### Computed density and band gap for crystals of space group I-4m2 that contain phosphorus

Using GPAW 26.7.0 at the PBE level, I obtained the density and band gap of 6 crystals of space group I-4m2 that contain phosphorus, as listed below. With PBE, calculated band gaps usually come out smaller than measured values.

| crystal | density (g/cm³) | band gap (eV) |
|---|---|---|
| In2TlP3 | 5.41 | 0.000 |
| In2BAs2P | 5.15 | 0.000 |
| InP | 4.60 | 0.429 |
| GaIn2P3 | 4.42 | 0.635 |
| Ga3AsP2 | 4.32 | 0.974 |
| Al2GaP3 | 2.85 | 1.669 |

I average the band gap separately: 1.093 eV for the 3 crystals that contain gallium, and 0.143 eV for the rest. The band gap and the density tend to move in opposite directions: where the band gap is larger, the density is mostly lower.